Calculated effective hole mass, band gap and effective electron mass of crystals that contain sulfur

We calculate the effective hole mass, band gap and effective electron mass of 6 crystals that contain sulfur with LDA (VWN) in FLEUR, and the table below gives the results. A relaxation with PBE provides the crystal structures for these calculations. We take the mean atomic mass from the formula, not from the calculations.

| crystal | hole mass (mₑ) | band gap (eV) | electron mass (mₑ) | mean atomic mass (u) |
|---|---|---|---|---|
| BiHS (P4/nmm) | 0.47 | 0.310 | 0.153 | 80.68 |
| Zn5PbS6 (P3m1) | 0.52 | 0.613 | 0.919 | 60.54 |
| Zn2SeS (P3m1) | 0.28 | 1.145 | 0.115 | 60.45 |
| SiGeS4 (I-4) | 1.23 | 2.159 | 1.008 | 38.16 |
| LiCuS (P6_3/mmc) | 0.26 | 0.709 | 0.145 | 34.18 |
| Sc2SO2 (I4/mmm) | 0.62 | 1.623 | 4.977 | 30.79 |

Crystals with a larger band gap mostly have a lower mean atomic mass. The tendency does not hold for Zn2SeS and LiCuS. Although Zn2SeS has the larger band gap of the two, 1.145 eV against 0.709 eV, its mean atomic mass of 60.45 u is higher than the 34.18 u of LiCuS. SiGeS4 has the largest band gap in the table, 2.159 eV, and BiHS has the smallest band gap, 0.310 eV.